### A table of density and elastic constant C44 for crystals that contain carbon

The table below lists the density and elastic constant C44 of 9 crystals that contain carbon. All values were calculated with PET-OMat-S in UPET.

```
crystal                density (g/cm³)  C44 (GPa)
Mg2MnNi4RhC2 (I4/mmm)              6.7      75.04
Ti3TaC4 (P-43m)                    5.7      69.54
Hf2NbCN2 (P-3m1)                  11.5     184.31
TaGeC2 (R3m)                       8.6      51.43
TaNb4C5 (P-6m2)                    8.7      41.75
Ti2W2CN (I-4m2)                   10.6      61.16
V4C3N (Pm-3m)                      5.9     177.57
NbSi4C5 (P3m1)                     3.9      59.51
YZn3C2 (P6/mmm)                    6.5      23.73
```

If we compare the elastic constant C44 with the density, no clear pattern appears. Knowing one of them here does not tell us much about the other. Calculations of this kind do not tell us whether all of these crystals can actually be made. Some of them exist only on paper.